**The band gap, ionisation energy and electron affinity of films that contain potassium**

The table below lists the band gap, ionisation energy and electron affinity of 15 films that contain potassium. All values were calculated with PBE0@PBE in GPAW. A separate relaxation with PBEsol supplied the crystal structures.

| crystal | crystal structure | film | band gap (eV) | ionisation energy (eV) | electron affinity (eV) |
|---|---|---|---|---|---|
| K2SiF6(110) | Fm-3m | 8.6 Å | 9.7 | 10.558 | 0.903 |
| KCl(001) | rock salt | 18.7 Å | 7.1 | 7.666 | 0.605 |
| KBrO3(11-20) | – | 12 Å, O at the surface | 6.3 | 7.938 | 1.638 |
| Rb2K3Cl5(010) | C2/m | 5.3 Å | 6.2 | 6.959 | 0.762 |
| CsKBr2(11-20) | – | 7 Å, Cs at the surface | 5.7 | 6.717 | 1.020 |
| K2SBr2O5(11-20) | – | 12 Å, S at the surface | 5.1 | 7.620 | 2.473 |
| K2PtH4(100) | I4/mmm | 5.7 Å | 5.1 | 6.200 | 1.141 |
| KAgSiO3(001) | C2/c | 7.5 Å | 4.6 | 6.726 | 2.124 |
| K2PtCl6(110) | Fm-3m | 10.3 Å | 4.0 | 8.440 | 4.463 |
| KAgCl2(001) | – | 11 Å, K at the surface | 3.8 | 4.534 | 0.778 |
| K2S3(100) | Cmc2_1 | 7.1 Å | 3.5 | 5.729 | 2.212 |
| KLiZnS2(100) | I-4m2 | 5.9 Å | 3.1 | 5.629 | 2.566 |
| K4ZnAs2(11-20) | R-3m | 14.2 Å | 1.6 | 3.654 | 2.006 |
| KSnAs(10-10) | – | 7 Å, As at the surface | 1.5 | 3.806 | 2.271 |
| K2Sn2SbAs(10-10) | – | 7 Å, Sb at the surface | 1.4 | 3.953 | 2.556 |

As a rule, a higher ionisation energy goes with a larger band gap, though the rule need not hold for every pair. The tendency does not hold for K2PtCl6(110) and Rb2K3Cl5(010). Although the ionisation energy is higher for K2PtCl6(110), at 8.440 eV compared with 6.959 eV, its band gap of 4.0 eV is smaller than the 6.2 eV of Rb2K3Cl5(010). Averaged over the 3 crystals that contain arsenic, the band gap is 1.5 eV. For the remaining crystals the mean is 5.3 eV.